This brief covers 11 crystals that contain rubidium. Their net spin moments per atom, as listed in the table, were calculated with r2SCAN in VASP. Prior to these calculations, all structures were relaxed using PBE+U. The mean atomic mass column follows from the formulas and is not an outcome of the calculations. Calculations of this kind do not establish whether all of these crystals can be made, and some of them exist only on paper.

| crystal | structure | mean atomic mass (u) | net moment per atom (μB) |
|---|---|---|---|
| CsRbMnF4 | Pna2_1 | 49.90 | 0.00 |
| RbV3F10 | Pmma | 30.59 | 0.00 |
| CsRbV2F10 | Pmc2_1 | 36.45 | 0.00 |
| Rb2K2Co3O5 | P-1 | 42.16 | 0.00 |
| Rb4VCu3F12 | I4/mmm | 40.57 | 0.05 |
| Rb5FeNi2O6 | I-42d | 49.75 | 0.07 |
| Rb2V3O8 | P4bm | 34.75 | 0.08 |
| RbCoF4 | Amm2 | 36.73 | 0.22 |
| RbNa2CrO3 | Pnma | 33.06 | 0.43 |
| RbFeAsO4 | Pna2_1 | 40.03 | 0.57 |
| Rb2V4O7 | P-31m | 37.44 | 0.62 |

For these crystals, net spin moment per atom and mean atomic mass vary largely independently of one another. A mean net spin moment per atom of 0.29 μB is found for the 6 entries that contain oxygen, as against 0.05 μB for the others.